Crystals of space group P-62m that contain germanium: computed density of states near the Fermi level and lattice parameter c

For 12 crystals of space group P-62m that contain germanium, the density of states near the Fermi level and lattice parameter c were computed with LDA in VASP. The table shows them.

| crystal | DOS within 0.2 eV of the Fermi level (states/eV per atom) | c (Å) |
|---|---|---|
| Pd2Ge | 0.2 | 3.4066 |
| ScFeGe | 0.7 | 3.4465 |
| Pt6SiGe2 | 0.2 | 3.5230 |
| Cu2Ge | 0.3 | 3.8268 |
| Ti3Ir3Si2Ge | 0.7 | 3.8308 |
| ScZnGe | 0.8 | 3.8542 |
| HfRhGe | 0.7 | 3.8733 |
| Hf3Cu4Ge2 | 0.3 | 3.9254 |
| PdWGe | 0.7 | 3.9269 |
| ScAgGe | 0.2 | 3.9577 |
| TmAgGe | 3.9 | 4.1841 |
| CaCdGe | 0.1 | 4.3732 |

The lattice parameter c is largest for CaCdGe (4.3732 Å) and smallest for Pd2Ge (3.4066 Å). The density of states near the Fermi level does not follow the lattice parameter c in any clear way in this set.